### Elastic constant C13, density and elastic constant C33 of crystals of space group P-4m2 that contain phosphorus

This table holds calculated values of the elastic constant C13, density and elastic constant C33 for 9 crystals of space group P-4m2 that contain phosphorus. The calculations were done in UPET 0.3.1 at the PET-MAD-S 1.6 level.

| crystal | C13 (GPa) | density (g/cm³) | C33 (GPa) |
|---|---|---|---|
| RbSrInP2 | 8 | 3.11 | 31.5 |
| RbInPbP2 | 10 | 4.26 | 36.5 |
| Mg2PbP2 | 33 | 4.76 | 112.8 |
| Ga2SbP | 43 | 4.99 | 97.5 |
| Al2SbP | 46 | 3.47 | 97.2 |
| Ga2AsP | 49 | 4.74 | 110.6 |
| Zn2PbP2 | 55 | 6.69 | 100.0 |
| AlBP2 | 60 | 2.62 | 233.8 |
| Al2PN | 112 | 2.79 | 158.0 |

Crystals with a higher elastic constant C33 mostly have a higher elastic constant C13 as well, although this is a tendency rather than a strict rule. Compare Mg2PbP2 with Al2SbP. Although the elastic constant C33 of Mg2PbP2 (112.8 GPa) is higher than that of Al2SbP (97.2 GPa), the elastic constant C13 of Mg2PbP2 (33 GPa) is lower than that of Al2SbP (46 GPa).

For the elastic constant C13, the two extremes are Al2PN, at 112 GPa, and RbSrInP2, at 8 GPa. Averaged over the 3 crystals that contain aluminium, the elastic constant C13 is 73 GPa, compared with 33 GPa for the remaining crystals.